Crystals of space group Fm-3m that contain oxygen compared by lattice parameter a and band gap

The rows hold 8 crystals of space group Fm-3m that contain oxygen. Their lattice parameter a and band gap are calculated values, obtained with PBEsol in VASP. Mean atomic mass comes from the formula alone, not from the calculations.

```
crystal    a (Å)  band gap (eV)  mean atomic mass (u)
Sr2ZrPdO6   8.01            1.4                  46.9
La2AlRuO6   7.69            0.0                  50.2
V2GePbO6    7.61            0.0                  47.8
CaPb2TeO6   8.24            2.5                  67.8
La2ScRuO6   7.93            0.0                  52.0
SrGe2PbO6   7.65            0.0                  53.6
Ca2FeTeO6   7.89            0.0                  36.0
KHf2BiO6    8.17            0.9                  70.1
```

Where the band gap is larger, the lattice parameter a is mostly larger too. One exception is Sr2ZrPdO6. Its band gap is larger than that of KHf2BiO6, 1.4 eV against 0.9 eV. Yet its lattice parameter a is smaller, 8.01 Å against 8.17 Å. At the top for lattice parameter a stands CaPb2TeO6, with 8.24 Å. At the bottom stands V2GePbO6, with 7.61 Å.